Computed outward shift of the neighbours and defect formation energy of point defects in crystals that contain lithium

Below are outward shift of the neighbours and defect formation energy of 12 point defects in crystals that contain lithium. They come from SevenNet-l3i5 calculations run in SevenNet.

\begin{tabular}{lrrrr}
\hline
crystal & crystal structure & defect & mean outward shift of neighbours (Å) & defect formation energy (eV) \\
\hline
Li2TaNbO6 & R3 & Ta-on-Nb antisite, cell of 40 atoms & 0.0 & -1.2 \\
NaLiTaNbO6 & C2 & O vacancy (site 3 of 3), cell of 29 atoms & 0.2 & 5.5 \\
Li6PBrO5 & F-43m & Br vacancy, cell of 51 atoms & 0.1 & 3.4 \\
LiTi2O4 & spinel & Li-on-Ti antisite, cell of 28 atoms & 0.1 & 0.7 \\
Li2Fe2AsP & Cmm2 & Fe-on-P antisite, +1\% biaxial strain in the (110) plane, cell of 24 atoms & -0.1 & 3.0 \\
Li6SbAsO8 & P2 & O vacancy (next to 1 As), cell of 31 atoms & -0.1 & 3.2 \\
NaLiAl2Se4 & C222\_1 & Na vacancy, cell of 31 atoms & -0.1 & 1.9 \\
LiCuO & C2/m & Cu vacancy (5-fold site), cell of 23 atoms & 0.9 & -0.1 \\
LiIn & CsCl type & In vacancy, cell of 31 atoms & -0.1 & 0.7 \\
CsLiH4SO5 & Cm & O vacancy (site 1 of 4), cell of 23 atoms & -0.7 & 3.7 \\
LiTaO3 & R3c & Ta-on-Li antisite, cell of 40 atoms & 0.0 & 3.9 \\
LiNbO2 & P6\_3/mmc & O vacancy, cell of 31 atoms & 0.1 & 5.4 \\
\hline
\end{tabular}

The outward shift of the neighbours and the defect formation energy show no clear relation in this table. We consider neutral defects only. Each energy assumes that atoms are exchanged with the pure elements.